Below are calculated distance to the site's neighbours, density of states near the Fermi level and change in volume per atom for 13 point defects in crystals that contain silver. Method: r2SCAN, program: VASP.

```
crystal,crystal structure,defect,mean distance to neighbours (Å),DOS within 0.4 eV of the Fermi level (states/eV per atom),change in volume (%)
CuAgSn,I4/mmm,10% Zn,2.72,0.307,-1.7
Ag5Pb2O6,P-31m,16.7% As,1.88,0.122,-2.6
CuAg2Pd3Sn2,Pmm2,25% As,2.83,0.383,-1.1
CuAg2Sn,Pmmn,12.5% In,2.90,0.263,-0.3
InAgSe2,R-3m,"Zn-doped, cell of 28 atoms",2.70,0.357,-1.8
ZrAg5,P4/mmm,"Cd-doped, cell of 24 atoms",2.99,0.488,0.6
Hf2Ag,I4/mmm,10% Sc,3.09,0.454,0.2
TiAg,P4/nmm,12.5% In,2.95,0.543,1.6
Li2AgSn,F-43m,"Mg-doped, cell of 32 atoms",2.92,0.243,1.3
Ta2Cu3Ag,P3m1,25% W,2.80,0.538,-1.6
Ag3Sb,Pmm2,16.7% Cd,3.06,0.319,3.9
TaAgS3,Cmcm,"Mo-doped, cell of 30 atoms",2.54,0.118,-0.9
In2Ag3Sn,P4/mmm,"Hg-doped, cell of 24 atoms",3.07,0.317,-0.2
```

The distance to the site's neighbours runs from 1.88 Å for Ag5Pb2O6 with 16.7% As up to 3.09 Å for Hf2Ag with 10% Sc. Crystals with a larger distance to the site's neighbours mostly have a larger change in volume per atom as well, though not in every case. Compare Hf2Ag with 10% Sc and TiAg with 12.5% In: Hf2Ag with 10% Sc has a distance to the site's neighbours of 3.09 Å and TiAg with 12.5% In one of 2.95 Å, so Hf2Ag with 10% Sc has the larger distance to the site's neighbours. Its change in volume per atom is smaller, though: 0.2 % for Hf2Ag with 10% Sc, 1.6 % for TiAg with 12.5% In. Hg-doped In2Ag3Sn and Mg-doped Li2AgSn are another exception: Hg-doped In2Ag3Sn has the larger distance to the site's neighbours (3.07 Å against 2.92 Å), yet its change in volume per atom is smaller (-0.2 % against 1.3 %).